Crystals that contain potassium compared by band gaps

I calculated the band gaps for 8 crystals that contain potassium with rSCAN, using GPAW, and put the results in the table below. The crystal structures were relaxed beforehand with a different method, r2SCAN. The mean atomic mass doesn't come out of the calculations at all. It is fixed by the formula.

| crystal | band gap (eV) | mean atomic mass (u) |
|---|---|---|
| KBiTe2 (R-3m) | 1.4 | 125.82 |
| KMgSb (P4/nmm) | 1.7 | 61.72 |
| CsKF2 (P4/mmm) | 5.7 | 52.50 |
| KBaZrNbO6 (F-43m) | 2.7 | 45.66 |
| RbKTiCl6 (F-43m) | 2.4 | 42.79 |
| CsK3F4 (Pm-3m) | 5.7 | 40.77 |
| KBrO3 (R3m) | 4.1 | 33.40 |
| KF (rock salt) | 6.9 | 29.05 |

The mean atomic mass and the band gap tend to move in opposite directions here. Where the mean atomic mass is higher, the band gap is usually smaller. A case that breaks the pattern is CsKF2. Its mean atomic mass is higher than that of RbKTiCl6 (52.50 u vs. 42.79 u), and still its band gap is larger, 5.7 eV against 2.4 eV for RbKTiCl6. The largest band gap here belongs to KF, at 6.9 eV. The smallest band gap belongs to KBiTe2, at 1.4 eV.